For 10 crystals of space group P4/mmm that contain cobalt I have put together the elastic constant C44, density of states near the Fermi level and elastic constant C33 below. None of these numbers are measured. They come from r2SCAN calculations run in the unnamed plane-wave code.

```
crystal   C44 (GPa)  DOS within 0.2 eV of the Fermi level (states/eV per atom)  C33 (GPa)
TaCo2Rh       193.4                                                      0.646        408
AlCo2Mo       185.2                                                      0.381        370
Al4GaCo5      155.4                                                      0.442        333
CoRuMo2       152.3                                                      0.890        427
Al5Co4Pt      134.4                                                      0.297        292
Mn4Co3Ni      132.1                                                      0.625        302
Mn4Co3Pt      124.0                                                      0.661        295
Mn4Co3Pd      112.1                                                      0.664        267
CoRuSi4       106.1                                                      0.357        254
Sc2GaCo        79.3                                                      0.460        118
```

The elastic constant C33 ranges from 118 GPa for Sc2GaCo up to 427 GPa for CoRuMo2. As a rough guide, the crystals whose elastic constant C33 is higher are mostly also the ones whose elastic constant C44 is higher.

Compare CoRuMo2 with AlCo2Mo: the elastic constant C33 is 427 GPa for CoRuMo2 and 370 GPa for AlCo2Mo, so CoRuMo2 has the higher elastic constant C33. Even so, its elastic constant C44 of 152.3 GPa is lower than the 185.2 GPa of AlCo2Mo. Do not expect a simple trend in Mn4Co3Ni 302 GPa, Mn4Co3Pd 267 GPa, Mn4Co3Pt 295 GPa: a single element moves down its group, but the elastic constant C33 neither rises nor falls throughout.